Table of surface energy and mean nearest-neighbour distance for films with (100) faces

Here you find 19 films with (100) faces with their surface energy and mean nearest-neighbour distance, each calculated with MACE-MPA-0 in MACE.

| crystal | crystal structure | film | surface energy (J/m²) | mean nearest-neighbour distance (Å) |
|---|---|---|---|---|
| Ba2CuO3(100) | Immm | 9.4 Å | 1.1 | 2.1742 |
| LaTiO3(100) | Pnma | 8.4 Å | 1.0 | 2.0496 |
| BaLi2Si(100) | Pmmn | 7.0 Å | 0.6 | 2.7995 |
| CoNiSi4(100) | C2/m | 12.3 Å | 1.3 | 2.3002 |
| ZrHfO4(100) | Pmmn | 7.2 Å | 0.9 | 2.0362 |
| WP(100) | Pnma | 11.4 Å | 2.3 | 2.4715 |
| Hf4N3(100) | I4/mmm | 11.2 Å | 1.6 | 2.2023 |
| VCrPt4(100) | C2/m | 16.8 Å | 2.0 | 2.6937 |
| Ti2Ni2SiGe(100) | Pmn2_1 | 5.6 Å | 2.2 | 2.3898 |
| MgZn2S3(100) | I-4m2 | 5.8 Å | 0.5 | 2.3394 |
| SnO2(100) | P4_2/mnm | 4.8 Å | 1.1 | 2.0392 |
| BaSrCuO3(100) | C2/m | 19.5 Å | 0.4 | 2.1890 |
| NiCu2Sn(100) | Pmmn | 6.4 Å | 0.9 | 2.5942 |
| MoSiGe(100) | I4mm | 11.4 Å | 2.1 | 2.5807 |
| PtSi(100) | Pnma | 8.4 Å | 1.5 | 2.4075 |
| NiPd(100) | C2/m | 8.7 Å | 1.6 | 2.5309 |
| GeSnO4(100) | Pmn2_1 | 6.2 Å | 1.1 | 1.8644 |
| CuAuSn8(100) | C222 | 10.0 Å | 0.4 | 2.7376 |
| MgHg2(100) | I4/mmm | 5.9 Å | 0.5 | 3.0213 |

The mean nearest-neighbour distance is largest for MgHg2(100), at 3.0213 Å, and smallest for GeSnO4(100), at 1.8644 Å. This set of crystals shows no clear link between mean nearest-neighbour distance and surface energy. Compare CoNiSi4(100) with MgZn2S3(100). Their mean nearest-neighbour distances almost match, at 2.3002 Å and 2.3394 Å, while their surface energies differ clearly, at 1.3 J/m² and 0.5 J/m².